## Results for cadmium vacancies in crystals that contain oxygen: maximum shift of a host atom, outward shift of the neighbours and defect formation energy

Listed below are 6 cadmium vacancies in crystals that contain oxygen with their maximum shift of a host atom, outward shift of the neighbours and defect formation energy, as obtained from MACE-MPA-0 calculations in MACE.

```
crystal    crystal structure                                      defect  max. shift of a host atom (Å)  mean outward shift of neighbours (Å)  defect formation energy (eV)
In2CdO4               spinel                Cd vacancy, cell of 27 atoms                            0.1                                 0.068                          4.69
Cd3SiO5               P4/nmm  Cd vacancy (5-fold site), cell of 35 atoms                            0.1                                 0.063                          4.49
MgCdSn2O6                 R3                Cd vacancy, cell of 39 atoms                            0.2                                 0.056                          4.31
ZnCd3O4                P-43m                Cd vacancy, cell of 31 atoms                            0.2                                 0.199                          4.07
CdO              zinc blende                Cd vacancy, cell of 31 atoms                            0.3                                 0.266                          1.98
CdSnO3                  C2/m                Cd vacancy, cell of 29 atoms                            0.6                                 0.135                          4.22
```

A tendency is seen for the outward shift of the neighbours to be smaller where the defect formation energy is higher. An exception to this tendency is the Cd vacancy in In2CdO4: its defect formation energy is higher than that of the Cd vacancy in MgCdSn2O6 (4.69 eV against 4.31 eV), yet its outward shift of the neighbours is larger (0.068 Å against 0.056 Å). Among the listed crystals, the defect formation energy of the Cd vacancy in In2CdO4 is highest and that of the Cd vacancy in CdO is lowest, with 4.69 eV and 1.98 eV respectively. Neutral defects are considered, with energies referenced to the pure elements for the atoms exchanged.